### Crystals that contain carbon: mean nearest-neighbour distance, formation energy and density

This page collects calculated values of mean nearest-neighbour distance, formation energy and density for 21 crystals that contain carbon. All calculations were carried out in VASP with r2SCAN.

| crystal | structure | mean nearest-neighbour distance (Å) | formation energy (eV/atom) | density (g/cm³) |
|---|---|---|---|---|
| GeSn4C3 | Amm2 | 2.26 | 0.7706 | 6.370 |
| Si11C5 | Pm | 1.90 | 0.5315 | 2.686 |
| Si3Ge4C | P3m1 | 2.24 | 0.3260 | 4.252 |
| Si5Ge2PbC4 | R3 | 2.02 | 0.3187 | 5.099 |
| MoC | rock salt | 2.18 | 0.0984 | 8.643 |
| Cr4BC | I422 | 2.15 | 0.0130 | 7.103 |
| Cr2Mo2C3 | C2/m | 2.00 | 0.0122 | 7.440 |
| Hf2NbSiC4 | P3m1 | 2.03 | -0.2261 | 7.781 |
| Hf2SiC | Imm2 | 2.24 | -0.3376 | 11.351 |
| TaNbMo2C2 | P3m1 | 2.14 | -0.4047 | 10.233 |
| NbV5C3 | P31m | 2.02 | -0.5662 | 6.218 |
| Ta3AlC2 | P6_3/mmc | 2.30 | -0.6750 | 12.416 |
| ScCN | C2/m | 1.63 | -0.7371 | 3.349 |
| TiTa2NbC4 | I-4m2 | 2.21 | -0.8438 | 10.442 |
| Hf2TaNbC4 | C2/m | 2.26 | -0.9833 | 11.992 |
| Hf3Nb5C7N | Amm2 | 2.24 | -1.0012 | 9.844 |
| SrCN2 | R-3m | 1.58 | -1.0412 | 3.072 |
| Ti2MoCN2 | I4mm | 2.09 | -1.1584 | 6.460 |
| TiVCN | P4mm | 2.07 | -1.1987 | 5.562 |
| Zr2Nb3C2N3 | R3m | 2.23 | -1.3027 | 7.592 |
| Hf3Nb5C2N6 | Amm2 | 2.20 | -1.3868 | 10.230 |

There is a general tendency for the mean nearest-neighbour distance to increase along with the density, with some departures from it. Hf2NbSiC4 and Si3Ge4C run counter to this tendency. Hf2NbSiC4 has the higher density of the two, 7.781 g/cm³ against 4.252 g/cm³, but a smaller mean nearest-neighbour distance, 2.03 Å against 2.24 Å. The mean nearest-neighbour distances range from 1.58 Å for SrCN2 to 2.30 Å for Ta3AlC2.